Computed ionisation energy and minimum direct gap for sheets that contain antimony

This table collects calculated ionisation energy and minimum direct gap for 7 sheets that contain antimony, obtained with LAK in VASP 6.6.1. Before these calculations, the structures were relaxed with PBEsol.

```
crystal   ionisation energy (eV)  minimum direct gap (eV)
Sb2Te3                     4.754                    0.948
Sb2Se3                     5.194                    1.262
Sb2S3                      5.466                    1.630
HgSbSeS2                   6.141                    1.593
BiSbI6                     6.267                    2.760
BiSbBr6                    6.914                    3.113
BiSbCl6                    7.363                    3.418
```

A larger minimum direct gap mostly goes with a higher ionisation energy in this table. Compared with HgSbSeS2, Sb2S3 goes against the tendency. Its minimum direct gap is larger (1.630 eV against 1.593 eV), but its ionisation energy is lower (5.466 eV against 6.141 eV). The 3 crystals that contain bismuth have a mean ionisation energy of 6.848 eV. The others have a mean ionisation energy of 5.389 eV. The ionisation energy ranges from 4.754 eV for Sb2Te3 to 7.363 eV for BiSbCl6.